Calculated minimum direct gap and electron affinity of films with (100) faces

Calculations with LDA, carried out in VASP 6.6.1, provide the minimum direct gap and electron affinity of the 8 films with (100) faces listed in the table below.

| crystal | crystal structure | film | minimum direct gap (eV) | electron affinity (eV) |
|---|---|---|---|---|
| Sr2HfSnO6(100) | I4/m | 5.6 Å | 3.13 | 2.702 |
| HfO2(100) | P4_2/nmc | 5.3 Å | 2.45 | 2.367 |
| RbGaF4(100) | I-4m2 | 11.1 Å | 5.00 | 3.882 |
| ScInN2(100) | C2/m | 6.8 Å | 1.98 | 2.939 |
| Ga2InAs3(100) | Imm2 | 8.1 Å | 1.04 | 4.198 |
| Si3Ge(100) | C2/m | 6.3 Å, H-capped | 1.32 | 3.674 |
| Ga2S3(100) | Imm2 | 3.6 Å | 2.68 | 3.791 |
| SiGe2(100) | Pmn2_1 | 7.8 Å, H-capped | 1.12 | 3.526 |

Among these crystals, the minimum direct gap is largest for RbGaF4(100) (5.00 eV) and smallest for Ga2InAs3(100) (1.04 eV). There is no evident relation in this table between the electron affinity of a crystal and its minimum direct gap.